## Lattice parameter a and density computed for a set of crystals of space group Pm-3 that contain oxygen

The table lists the lattice parameter a and density of 6 crystals of space group Pm-3 that contain oxygen, calculated with PBEsol in VASP 6.6.1.

```
crystal    a (Å)  density (g/cm³)
NaLuPd6O8  5.704              8.6
NaDyPd6O8  5.721              8.4
NaScPd6O8  5.683              7.5
CaMgPt6O8  5.743             11.9
SrCaPt6O8  5.808             12.1
CaPt6PbO8  5.822             13.0
```

The highest density in the table belongs to CaPt6PbO8, at 13.0 g/cm³, and the lowest to NaScPd6O8, at 7.5 g/cm³. The lattice parameter a and the density tend to rise together across the table. NaDyPd6O8 and NaLuPd6O8 are one exception to this tendency: NaDyPd6O8 has the larger lattice parameter a (5.721 Å against 5.704 Å), yet its density is lower (8.4 g/cm³ against 8.6 g/cm³). A calculated result does not prove that a crystal can be made. Some of the crystals in this set exist only on paper.